Values of volume per atom and density in crystals of space group P2_1/c

Calculations with MACE-MPA-0 in MACE supplied the volume per atom and density of the 12 crystals of space group P2_1/c shown in the table.

\begin{tabular}{lrr}
\hline
crystal & volume per atom (Å³) & density (g/cm³) \\
\hline
RhAs2 & 17.9 & 7.8 \\
Rb2SnI6 & 46.4 & 4.2 \\
Na3ScCl6 & 24.6 & 2.2 \\
CoSb2 & 20.5 & 8.2 \\
MgAlPO5 & 12.8 & 2.6 \\
CuP2 & 16.2 & 4.3 \\
K2SnI6 & 44.7 & 4.0 \\
LuPO4 & 11.1 & 6.7 \\
Sr2Bi2O5 & 18.3 & 6.8 \\
SnPS3 & 24.7 & 3.3 \\
Ni2SiGe & 12.9 & 7.0 \\
RuSbS & 18.8 & 7.5 \\
\hline
\end{tabular}

- Knowing the density of one of these crystals gives little indication of its volume per atom.
- A crystal's density is the ratio of the mean atomic mass to the volume per atom. For masses in u and volumes in Å³, this ratio multiplied by 1.6605 yields g/cm³.
- The volume per atom ranges from 11.1 Å³ for LuPO4 to 46.4 Å³ for Rb2SnI6.
- The 3 crystals that contain tin have a mean volume per atom of 38.6 Å³. For the others, the mean is 17.0 Å³.